The following table gives electron affinity, ionisation energy and minimum direct gap for 14 films with (110) faces. The values were obtained with PBE, as implemented in VASP.

\begin{tabular}{lrrrrr}
\hline
crystal & crystal structure & film & electron affinity (eV) & ionisation energy (eV) & minimum direct gap (eV) \\
\hline
KCl(110) & CsCl type & 16.3 Å & 1.3 & 5.567 & 4.24 \\
ZrTiO4(110) & Pmc2\_1 & 7.2 Å & 4.0 & 7.452 & 3.41 \\
TaAgS3(110) & Cmcm & 6.6 Å & 5.0 & 5.387 & 0.54 \\
ZrSiO4(110) & I4\_1/amd & 9.4 Å & 3.6 & 7.790 & 4.32 \\
AlP(110) & zinc blende & 3.9 Å & 3.8 & 6.048 & 2.44 \\
LiCuH2(110) & I-42d & 7.5 Å & 2.6 & 4.218 & 1.95 \\
GaAs(110) & zinc blende & 14.2 Å & 4.2 & 4.893 & 0.73 \\
AlAs(110) & – & 12 Å, As at the surface & 4.3 & 5.326 & 1.62 \\
Al3As2P(110) & – & 12 Å, P at the surface & 4.3 & 5.385 & 1.55 \\
Ba2CaMoO6(110) & Fm-3m & 6.0 Å & 2.2 & 4.728 & 2.53 \\
KBH4(110) & F-43m & 4.7 Å & 1.3 & 6.731 & 5.44 \\
Ba2S3(110) & I4\_1md & 4.3 Å & 2.5 & 4.255 & 1.83 \\
SiC(110) & zinc blende & 15.4 Å, H-capped & 3.4 & 5.059 & 1.70 \\
SnS(110) & Pnma & 3.8 Å & 4.2 & 5.247 & 1.15 \\
\hline
\end{tabular}

The electron affinity and the minimum direct gap tend to run in opposite directions: a larger electron affinity usually comes with a smaller minimum direct gap. ZrTiO4(110) does not follow this tendency: its electron affinity is larger than that of Ba2S3(110) (4.0 eV compared with 2.5 eV), yet its minimum direct gap is larger (3.41 eV compared with 1.83 eV).